Each row is one of 9 sodium-doped crystals, with its calculated substitution energy and distance to the site's neighbours. The method was PET-OMat-S, and the program was UPET 0.3.1.

| crystal | crystal structure | defect | substitution energy (eV) | mean distance to neighbours (Å) |
|---|---|---|---|---|
| ZrV2 | I4_1/amd | Na-doped, +2.4% biaxial strain in the (001) plane, cell of 24 atoms | 3.06 | 3.2124 |
| SiO2 | P4_2/mnm | Na-doped, cell of 48 atoms | 10.41 | 2.0655 |
| FeNi3 | Cu3Au type | Na-doped, cell of 32 atoms | 2.70 | 2.5825 |
| Li2TaNbO6 | R3 | Na-doped, cell of 40 atoms | 0.72 | 2.3411 |
| Li2O | antifluorite | Na-doped, cell of 24 atoms | 1.80 | 2.1460 |
| CaMgF4 | P4/mmm | Na-doped, cell of 24 atoms | 6.38 | 2.3864 |
| Au5Sn | R32 | Na-doped, cell of 24 atoms | -0.46 | 2.9657 |
| Zr2HfN3 | Pmmn | Na-doped, cell of 24 atoms | 2.02 | 2.3598 |
| SrTi2PbO6 | P4mm | Na-doped, cell of 40 atoms | 3.63 | 2.8784 |

No crystal in the table exceeds Na-doped SiO2 in substitution energy, at 10.41 eV. None falls below Na-doped Au5Sn, at -0.46 eV. In this table the substitution energy neither rises nor falls with the distance to the site's neighbours in any clear way. The defects are neutral. Their energies are for atoms exchanged with the pure elements.